## Computed Poisson's ratio, transverse speed of sound and density for crystals that contain selenium

Calculations with Stillinger-Weber, run in LAMMPS, supply the Poisson's ratio, transverse speed of sound and density of the 11 crystals that contain selenium in the table.

```json
[
  {"crystal": "Hg5Te4Se", "structure": "I-4", "Poisson's ratio": 0.35, "transverse speed of sound (km/s)": 1.363, "density (g/cm³)": 8.132},
  {"crystal": "ZnHg3Te2Se2", "structure": "Cm", "Poisson's ratio": 0.34, "transverse speed of sound (km/s)": 1.534, "density (g/cm³)": 7.642},
  {"crystal": "Cd2Hg3Te4Se", "structure": "C2", "Poisson's ratio": 0.32, "transverse speed of sound (km/s)": 1.562, "density (g/cm³)": 7.224},
  {"crystal": "Zn7Se5S2", "structure": "R3m", "Poisson's ratio": 0.32, "transverse speed of sound (km/s)": 2.453, "density (g/cm³)": 4.961},
  {"crystal": "Zn4TeSeS2", "structure": "I-42m", "Poisson's ratio": 0.31, "transverse speed of sound (km/s)": 2.681, "density (g/cm³)": 4.839},
  {"crystal": "Zn3CdTeSeS2", "structure": "Cm", "Poisson's ratio": 0.30, "transverse speed of sound (km/s)": 2.599, "density (g/cm³)": 5.022},
  {"crystal": "Cd4Te3Se", "structure": "Amm2", "Poisson's ratio": 0.29, "transverse speed of sound (km/s)": 1.938, "density (g/cm³)": 5.852},
  {"crystal": "Cd8Te6SeS", "structure": "F-43m", "Poisson's ratio": 0.29, "transverse speed of sound (km/s)": 1.979, "density (g/cm³)": 5.774},
  {"crystal": "Zn2Cd2TeSe3", "structure": "Fmm2", "Poisson's ratio": 0.29, "transverse speed of sound (km/s)": 2.311, "density (g/cm³)": 5.620},
  {"crystal": "ZnCd3TeSe3", "structure": "Amm2", "Poisson's ratio": 0.27, "transverse speed of sound (km/s)": 2.254, "density (g/cm³)": 5.710},
  {"crystal": "Cd4HgSe5", "structure": "P6_3mc", "Poisson's ratio": 0.27, "transverse speed of sound (km/s)": 2.132, "density (g/cm³)": 6.249}
]
```

Crystals with a higher transverse speed of sound tend to have a lower density. Zn3CdTeSeS2 and Zn7Se5S2 run against this trend: Zn3CdTeSeS2 has the higher transverse speed of sound (2.599 km/s against 2.453 km/s), yet its density is higher, 5.022 g/cm³ against 4.961 g/cm³.